Calculations with PBE, carried out in the unnamed plane-wave code, provide the surface energy, density of states near the Fermi level and mean nearest-neighbour distance of the 9 films that contain nickel listed below.

```
crystal	crystal structure	film	surface energy (J/m²)	DOS within 0.2 eV of the Fermi level (states/eV per atom)	mean nearest-neighbour distance (Å)
VNi4Mo(110)	C2/m	4.9 Å	2.831	1.508	2.41
FeNi3(100)	I4/mmm	5.3 Å	2.343	1.247	2.46
Ti2NiIrGe2(100)	Pmn2_1	7.7 Å	1.962	0.858	2.44
HfNi4As2(001)	P4_2/mnm	7.5 Å	1.498	0.837	2.39
Ti3Co2NiSi3(110)	Amm2	3.5 Å	2.326	0.828	2.35
NiPtSi(11-20)	P3m1	5.8 Å	1.667	0.658	2.32
CoNi2Si6(100)	I4/mmm	3.8 Å	1.418	0.505	2.28
NiMoP2(10-10)	P6_3/mmc	14.5 Å	1.619	0.452	2.32
NiSi(001)	P2_13	9.0 Å	0.824	0.338	2.33
```

A tendency is apparent: where the surface energy is higher, the density of states near the Fermi level is usually higher as well. This does not hold for NiPtSi(11-20) and HfNi4As2(001). The surface energy is 1.667 J/m² for NiPtSi(11-20) and 1.498 J/m² for HfNi4As2(001), whereas the density of states near the Fermi level is 0.658 states/eV per atom for NiPtSi(11-20) and 0.837 states/eV per atom for HfNi4As2(001), so that the density of states near the Fermi level of NiPtSi(11-20) is lower. Of the crystals in the table, VNi4Mo(110) has the highest surface energy, at 2.831 J/m², and NiSi(001) has the lowest, at 0.824 J/m².